So far I have finished 10 crystals of space group Pm that contain germanium. The table shows their formation energy, density and volume per atom, all calculated with PBEsol in VASP 6.6.1.

\begin{tabular}{lrrr}
\hline
crystal & formation energy (eV/atom) & density (g/cm³) & volume per atom (Å³) \\
\hline
ZnGeTe3 & -0.053 & 6.3 & 27.52 \\
Ge5Sn3 & 0.054 & 5.5 & 27.03 \\
Ge3SnS4 & -0.305 & 4.7 & 20.71 \\
Pt3IrGe4 & -0.487 & 13.9 & 15.90 \\
TiNiWMoGe8 & -0.174 & 8.5 & 15.73 \\
PdPtSiGe & -0.605 & 10.9 & 15.37 \\
NiPt3Si3Ge & -0.633 & 11.5 & 14.51 \\
Zr3SiGe2N8 & -0.927 & 4.7 & 14.25 \\
Ni5Pd3Si2Ge6 & -0.438 & 8.3 & 13.87 \\
HfSiGeSnO8 & -2.406 & 7.0 & 10.42 \\
\hline
\end{tabular}

Of the crystals in the table, Ge5Sn3 has the highest formation energy (0.054 eV/atom) and HfSiGeSnO8 the lowest formation energy (-2.406 eV/atom). As far as I can see, the formation energy tends to follow the volume per atom: where the volume per atom is larger, the formation energy is usually higher too. The trend fails for PdPtSiGe and Ni5Pd3Si2Ge6. PdPtSiGe leads in volume per atom, 15.37 Å³ to 13.87 Å³, and yet its formation energy of -0.605 eV/atom is lower than the -0.438 eV/atom of Ni5Pd3Si2Ge6. Among the crystals that contain silicon, 5 in all, the formation energy averages -1.002 eV/atom, against -0.193 eV/atom for the others.